Crystals of space group P3m1 that contain nitrogen: shear modulus, longitudinal speed of sound and elastic constant C33

Listed below are 9 crystals of space group P3m1 that contain nitrogen with their shear modulus, longitudinal speed of sound and elastic constant C33, each worked out in UPET 0.3.1 with PET-OMAD-S.

```
crystal    shear modulus (GPa)  longitudinal speed of sound (km/s)  C33 (GPa)
In6AsPN4                    32                                 4.6        166
Al6AsPN4                    38                                 7.2        235
Ga6AsPN4                    59                                 6.0        250
TaW5CN5                     30                                 4.5        368
HfNb2CN2                   142                                 6.7        397
Ti2MoCN2                   141                                 8.3        410
Zr3Hf2VN6                  134                                 6.7        471
YSc2Al3N6                  144                                 9.3        486
AlMoN2                      43                                 7.2        492
```

The longitudinal speed of sound ranges from 4.5 km/s for TaW5CN5 up to 9.3 km/s for YSc2Al3N6. The longitudinal speed of sound and the shear modulus mostly go up together in this table: a higher longitudinal speed of sound usually comes with a higher shear modulus. Al6AsPN4 goes against this: its longitudinal speed of sound is higher than that of Ga6AsPN4 (7.2 km/s against 6.0 km/s), yet its shear modulus is lower (38 GPa against 59 GPa). With only one element changing down its group, the longitudinal speed of sound drops steadily: Al6AsPN4 7.2 km/s, Ga6AsPN4 6.0 km/s, In6AsPN4 4.6 km/s. Taking the 3 crystals that contain aluminium on their own, their longitudinal speed of sound averages 7.9 km/s. For the remaining crystals the mean is 6.1 km/s.